# Calculated defect formation energy and outward shift of the neighbours of gallium vacancies

The table below listed the defect formation energy and outward shift of the neighbours of 17 gallium vacancies, all calculated with PET-OMAD-S in UPET.

```
crystal      crystal structure                                                                               defect  defect formation energy (eV)  mean outward shift of neighbours (Å)
AlGa5P2N4                 P3m1                                           Ga vacancy (site 2 of 5), cell of 35 atoms                           4.7                                 0.311
AlGa2As3                  Imm2                                                         Ga vacancy, cell of 29 atoms                           3.3                                -0.285
Ga3AlAs4                 P-4m2    Ga vacancy (site 2 of 2), +1% biaxial strain in the (001) plane, cell of 31 atoms                           3.2                                -0.216
GaInAs2                  P-4m2                                                         Ga vacancy, cell of 31 atoms                           2.9                                -0.337
Ga4SnSe7                    Pc                                           Ga vacancy (site 3 of 4), cell of 23 atoms                           2.7                                -0.158
Ga2Cu2Se3S                  C2                                                         Ga vacancy, cell of 31 atoms                           2.5                                -0.163
Ga2In2Sb3As                R3m                                 Ga vacancy (next to 1 As and 3 Sb), cell of 31 atoms                           2.3                                -0.270
AlGa3P2N2                 P3m1                                           Ga vacancy (site 1 of 3), cell of 31 atoms                           2.1                                 0.131
GaIn2Sb3                  P3m1                 Ga vacancy, +2% biaxial strain in the (0001) plane, cell of 23 atoms                           2.1                                -0.306
AlGa2InSb4                Pmm2  Ga vacancy (site 2 of 2), −1.6% biaxial strain in the (001) plane, cell of 31 atoms                           1.9                                -0.420
Ga3Sb2As                 I-4m2                                          Ga vacancy (next to 4 Sb), cell of 29 atoms                           1.8                                -0.433
GaSb                  wurtzite                                                         Ga vacancy, cell of 35 atoms                           1.7                                -0.386
BaZnGaPt                   R3m                                                         Ga vacancy, cell of 31 atoms                           1.6                                -0.067
Ga4SbAs2P                 P3m1                                 Ga vacancy (next to 1 As and 3 Sb), cell of 31 atoms                           1.4                                -0.381
Ga2AsN                     R3m                                           Ga vacancy (4-fold site), cell of 27 atoms                           0.6                                 0.093
Al4Ga2As3N3               P3m1                                           Ga vacancy (4-fold site), cell of 35 atoms                           0.1                                 0.088
GaIn                 CsCl type                                                         Ga vacancy, cell of 31 atoms                           0.1                                -0.094
```

In this table, the outward shift of the neighbours and the defect formation energy showed no clear relation to each other. Taking only the 4 crystals that contain nitrogen, we obtained a mean outward shift of the neighbours of 0.156 Å, compared with -0.270 Å for all others.